Calculated band gap and effective electron mass of crystals that contain iodine

Calculations with mBJ in VASP 6.6.1 gave the band gap and effective electron mass of 14 crystals that contain iodine. These values are collected in the table. The crystal structures were relaxed beforehand with PBEsol. The mean atomic mass is not a calculated result. It follows from the formula.

| crystal | band gap (eV) | electron mass (mₑ) | mean atomic mass (u) |
|---|---|---|---|
| KNaI2O8 (R-3m) | 5.0 | 1.03 | 37.0 |
| RbNaI2O8 (R-3m) | 5.0 | 1.00 | 40.9 |
| CsNaI2O8 (R-3m) | 5.0 | 1.02 | 44.8 |
| SrLi4Se2I2 (P4/mmm) | 2.9 | 0.62 | 58.6 |
| Ca2PI (R-3m) | 2.2 | 0.52 | 59.5 |
| Sc2BiIO4 (P4/mmm) | 3.0 | 1.02 | 61.2 |
| Mg2AsI (P3m1) | 1.7 | 0.26 | 62.6 |
| LiI (rock salt) | 5.4 | 0.60 | 66.9 |
| Cs4IClF2 (P4/m) | 5.5 | 0.57 | 91.5 |
| BaIF (P4/nmm) | 4.9 | 0.53 | 94.4 |
| ZnHgPI (Pmm2) | 2.1 | 0.24 | 106.0 |
| CsRbSnI6 (F-43m) | 0.6 | 0.25 | 122.1 |
| Cs2SnPbI6 (P4/m) | 1.2 | 0.18 | 135.3 |
| CsRbPb2I6 (P4/mmm) | 1.8 | 0.20 | 139.4 |

In most pairs of crystals, the one with the larger band gap also has the larger effective electron mass. Check Cs4IClF2 and Sc2BiIO4 for yourself. Cs4IClF2 has the larger band gap (5.5 eV, against 3.0 eV for Sc2BiIO4), yet its effective electron mass (0.57 mₑ) is smaller than that of Sc2BiIO4 (1.02 mₑ). Split the table in two. The 3 crystals that contain sodium average 5.0 eV in band gap. The others average 2.8 eV.